## A table of density, effective electron mass, minimum direct gap and mean nearest-neighbour distance for crystals that contain indium

The table lists the density, effective electron mass, minimum direct gap and mean nearest-neighbour distance of 14 crystals that contain indium. All values were calculated with PBE+D3(BJ) in GPAW.

```
crystal         structure  density (g/cm³)  electron mass (mₑ)  minimum direct gap (eV)  mean nearest-neighbour distance (Å)
In2Se2S                Cm             5.59                0.30                    0.693                               2.5866
GaInTeSe              R3m             5.51                0.07                    0.389                               2.6355
InAgI2Br2            P2/m             5.48                0.73                    0.883                               2.8013
Ga3InTe2Se2          P3m1             5.38                0.09                    0.375                               2.5795
Al2GaIn9Te3Se9       P31m             5.35                0.09                    0.516                               2.6363
ScInO3               P3m1             5.33                0.29                    1.246                               2.0590
Ga5In3Se8              Cm             5.22                0.09                    0.534                               2.5130
In2PI                 R3m             4.80                0.41                    1.171                               2.7843
Ga3InSe2S2             Pm             4.65                0.14                    0.988                               2.4203
GaInS2                R3m             4.36                0.16                    0.946                               2.4452
InAgCl4              C2/m             4.05                0.47                    1.874                               2.5605
AlInPCl               R3m             3.81                0.36                    1.348                               2.5713
AlGa2InS4            P3m1             3.75                0.66                    1.531                               2.3908
LiInPCl               R3m             3.52                0.46                    1.509                               2.4719
```

InAgI2Br2 has the largest effective electron mass, 0.73 mₑ. GaInTeSe has the smallest effective electron mass, 0.07 mₑ. A trend links the two properties. When the minimum direct gap is larger, the effective electron mass is usually larger as well. Compare AlInPCl with InAgI2Br2. The minimum direct gap of AlInPCl is larger, at 1.348 eV against 0.883 eV. But its effective electron mass is smaller, at 0.36 mₑ against 0.73 mₑ. Another exception involves Ga3InSe2S2 and In2Se2S. Ga3InSe2S2 has the larger minimum direct gap, with 0.988 eV compared with 0.693 eV for In2Se2S. Even so, its effective electron mass of 0.14 mₑ is smaller than the 0.30 mₑ of In2Se2S. For the 6 crystals that contain selenium, the effective electron mass averages 0.13 mₑ. The remaining crystals average 0.44 mₑ.